Calculated lattice parameter a, density and band gap of crystals of space group R3m

Calculations with PBE+U in Quantum ESPRESSO provided the lattice parameter a, density and band gap of the 6 crystals of space group R3m in the table.

| crystal | a (Å) | density (g/cm³) | band gap (eV) |
|---|---|---|---|
| ZnCdSe2 | 4.2162 | 5.2 | 0.621 |
| HfTiPb2O6 | 5.7584 | 8.9 | 2.874 |
| SrTiO3 | 5.5968 | 4.9 | 2.192 |
| BaTiO3 | 5.7396 | 5.8 | 2.457 |
| ZnBeS2 | 3.6541 | 3.3 | 2.989 |
| CdZnS2 | 4.0186 | 4.3 | 1.290 |

In general, the density is higher where the lattice parameter a is larger. Although the lattice parameter a of SrTiO3 (5.5968 Å) is larger than that of ZnCdSe2 (4.2162 Å), the density of SrTiO3 (4.9 g/cm³) is lower than that of ZnCdSe2 (5.2 g/cm³).

HfTiPb2O6 has the largest lattice parameter a of all entries, 5.7584 Å, while ZnBeS2 has the smallest lattice parameter a, 3.6541 Å. Averaged over the 3 crystals that contain oxygen, the lattice parameter a is 5.6983 Å, while the other crystals give a mean of 3.9630 Å.